### Minimum direct gap and ionisation energy of single layers that contain bromine

The following table collects calculated minimum direct gap and ionisation energy for 12 single layers that contain bromine. We obtain them with rev-vdW-DF2 in VASP 6.6.1.

| crystal | minimum direct gap (eV) | ionisation energy (eV) |
|---|---|---|
| GaSBr | 1.52 | 6.53 |
| InBr | 2.56 | 5.21 |
| WBr2O2 | 0.79 | 6.93 |
| InBr3 | 2.84 | 7.41 |
| PbBr2 | 3.15 | 7.18 |
| La2GeBr2 | 0.47 | 4.89 |
| Ge2BrN | 1.20 | 5.55 |
| BiBrO | 2.85 | 7.46 |
| SbBrO | 2.72 | 6.97 |
| PbBrF | 3.41 | 7.31 |
| BiBr3 | 3.08 | 7.34 |
| ZrPbBr6 | 2.69 | 7.10 |

When we move to crystals whose minimum direct gap is larger, the ionisation energy mostly becomes higher too. Compare InBr with WBr2O2: the minimum direct gap is 2.56 eV for InBr and 0.79 eV for WBr2O2, while the ionisation energy is 5.21 eV and 6.93 eV. So the crystal with the larger minimum direct gap here has the lower ionisation energy.